**Densities of crystals that contain lithium**

Calculated densities for 10 crystals that contain lithium. Method: MACE-MPA-0. Code: MACE 0.3.16. The mean atomic mass column comes from the formula, not from the calculations.

| crystal | density (g/cm³) | mean atomic mass (u) |
|---|---|---|
| LiIn4Cu (I422) | 6.958 | 88.3 |
| Ca2LiAl (Heusler) | 1.726 | 28.5 |
| LiInSi (half-Heusler) | 4.069 | 49.9 |
| LiIrF6 (R-3) | 4.506 | 39.1 |
| LiLaIn6 (P4/mmm) | 6.785 | 104.3 |
| LiCo2Sn (Heusler) | 7.640 | 60.9 |
| Li2Mg2AsP (P-4m2) | 2.457 | 28.1 |
| Li6NiPb2 (P-62m) | 5.073 | 57.2 |
| NaLiMn2S4 (Pm) | 2.540 | 33.5 |
| Li2Si2O5 (I4_1/a) | 1.797 | 16.7 |

Density runs from 1.726 g/cm³ for Ca2LiAl up to 7.640 g/cm³ for LiCo2Sn. Sorting by mean atomic mass roughly sorts by density too. A higher mean atomic mass mostly goes with a higher density.

Compare LiLaIn6 and LiCo2Sn. LiLaIn6 has the higher mean atomic mass, 104.3 u against 60.9 u. But its density is lower, 6.785 g/cm³ against 7.640 g/cm³. The atoms of LiLaIn6 are heavier than those of LiCo2Sn, yet LiLaIn6 is less dense. They take up more room: 25.54 Å³ per atom against 13.23 Å³. Density is mean atomic mass over volume per atom, so this explains it. Split the table. The 3 crystals that contain indium have a mean density of 5.937 g/cm³. The remaining ones have 3.677 g/cm³.